## Comparison of point defects in crystals that contain oxygen by maximum atomic spin moment and change in volume per atom

We calculated the maximum atomic spin moment and change in volume per atom of 19 point defects in crystals that contain oxygen with PBEsol in VASP 6.6.1 and list the results below.

```
crystal,crystal structure,defect,max. spin moment of an atom (μB),change in volume (%)
MgZn3O4,P3m1,"Mn-doped, cell of 32 atoms",4.264,0.56
Mn3O4,I4_1/amd,"Fe-doped, cell of 28 atoms",4.043,-1.01
Fe3PO7,R3m,"F-doped, cell of 33 atoms",4.013,1.22
AlCuO2,R-3m,"Mn-doped, cell of 28 atoms",3.708,0.71
NbVO4,Imm2,12.5% F,1.847,3.05
Al3GaO6,R3,"Ce-doped, cell of 40 atoms",0.880,4.29
Al3InO6,R3,"Ce-doped, cell of 40 atoms",0.732,6.04
ZrHf3O8,Pmm2,"Nb-doped, cell of 24 atoms",0.731,-0.34
SnSiO4,Cmmm,6.25% N,0.574,0.87
MgZnCdO3,P3m1,"Cu-doped, −1% biaxial strain in the (0001) plane, cell of 24 atoms",0.571,0.10
In2O3,R-3c,16.7% N,0.511,1.64
Sr2ZrSnO6,I4/m,16.7% N,0.499,2.04
Ba3Hf2SnO9,P-3m1,"N-doped, cell of 30 atoms",0.497,0.66
Ba2SrTi3O9,Amm2,11.1% N,0.497,2.06
HfZn2O4,spinel,"N-doped, cell of 28 atoms",0.344,0.13
BaSrTi2O6,Cm,8.33% P,0.315,10.65
Cs3AlO3,P2_1/c,"P-doped, cell of 28 atoms",0.304,6.36
MgTiB2O6,R-3,"Sb-doped, cell of 40 atoms",0.300,1.50
SiO2,P4_12_12,25% B,0.192,-12.51
```

No crystal in the table exceeds Mn-doped MgZn3O4 in maximum atomic spin moment, at 4.264 μB, and none falls below SiO2 with 25% B, at 0.192 μB. Knowing the maximum atomic spin moment of a crystal in this set says little about its change in volume per atom.